The table lists the minimum direct gap, formation energy and mean nearest-neighbour distance of 10 crystals of four elements, which we calculate with LDA in SIESTA.

| crystal | structure | minimum direct gap (eV) | formation energy (eV/atom) | mean nearest-neighbour distance (Å) |
|---|---|---|---|---|
| YSc2Ga2N5 | R3m | 1.329 | −1.66 | 2.193 |
| ScAlIn2N4 | R3m | 1.806 | −1.10 | 2.197 |
| HfSnSe2S2 | P3m1 | 1.244 | −1.01 | 2.594 |
| Cu2HgSiS4 | Pmn2_1 | 0.854 | −0.55 | 2.219 |
| AlGa2AsP2 | Imm2 | 1.747 | −0.43 | 2.361 |
| ScSb3Te5S | R3m | 0.375 | −0.42 | 2.908 |
| CuAg2PS4 | I-4 | 1.306 | −0.31 | 2.203 |
| Ga2InAsP2 | Imm2 | 0.710 | −0.30 | 2.394 |
| AlIn4As3P2 | R3m | 0.269 | −0.26 | 2.519 |
| AlIn2Sb2P | I-4m2 | 0.276 | −0.13 | 2.615 |

The table places AlIn2Sb2P at the top in formation energy, with −0.13 eV/atom, and YSc2Ga2N5 at the bottom, with −1.66 eV/atom. Crystals with a higher formation energy mostly have a smaller minimum direct gap.

An exception is AlGa2AsP2, whose formation energy of −0.43 eV/atom is higher than that of HfSnSe2S2 (−1.01 eV/atom), while its minimum direct gap, 1.747 eV, is larger than that of HfSnSe2S2, 1.244 eV. Splitting the table, we find a mean formation energy of −0.29 eV/atom for the 5 crystals that contain phosphorus and of −0.95 eV/atom for all others.